### Crystals that contain oxygen: minimum direct gaps

Here are 14 crystals that contain oxygen. The columns show minimum direct gaps. These are calculated values. The method is PBEsol, and the program is CP2K 2026.2. The geometries were not relaxed in this step. They had been relaxed with PBE before. The mean atomic mass comes straight from the chemical formula. It is not part of the calculations.

```
crystal	structure	mean atomic mass (u)	minimum direct gap (eV)
LiBiO3	R-3c	53	0.515
HfGe3O8	Pmmm	44	0.975
HfTi2O6	P-3m1	41	1.690
HfSnO4	Cmmm	60	1.964
K2TaNbO6	Pmm2	45	2.023
InBiO3	Pnma	74	2.249
CaTiO3	cubic perovskite	27	2.285
Ca2ZrTiO6	P4/mmm	32	2.440
K3NbO8	I-42m	28	2.820
NaLuTi2O6	Amm2	39	2.860
BaSrMgWO6	F-43m	53	2.909
Sr2HfSnO6	P4/m	57	3.605
LaNbO4	I4_1/a	49	4.130
HfSiO4	I4_1/a	45	4.953
```

The minimum direct gap and the mean atomic mass show no clear relation in this table. InBiO3 and CaTiO3 are close in minimum direct gap, with 2.249 eV and 2.285 eV. They differ clearly in mean atomic mass. The values are 74 u and 27 u. The top value of the minimum direct gap belongs to HfSiO4: 4.953 eV. The bottom value belongs to LiBiO3: 0.515 eV.